# Crystals of space group I4mm, calculated bulk modulus and elastic constant C13

For 8 crystals of space group I4mm, the bulk modulus and elastic constant C13 were calculated with PET-OMat-S using UPET. The results are given below.

```
crystal    bulk modulus (GPa)  C13 (GPa)
AlWMo                     191      149.5
YInAg                      60       53.7
NiIrRu                    264      196.9
SrGaNi2Si                  63       49.5
NaLaVO4                   122      102.5
Ti2MoCN2                  274      136.4
YSc2In2N5                 164      114.0
LaAl3Ni                    82       65.7
```

Of the crystals listed, Ti2MoCN2 has the highest bulk modulus (274 GPa) and YInAg the lowest bulk modulus (60 GPa). Crystals with a higher elastic constant C13 tend to have a higher bulk modulus. AlWMo and Ti2MoCN2 run against this tendency: AlWMo has the higher elastic constant C13 (149.5 GPa against 136.4 GPa), yet its bulk modulus is lower (191 GPa against 274 GPa).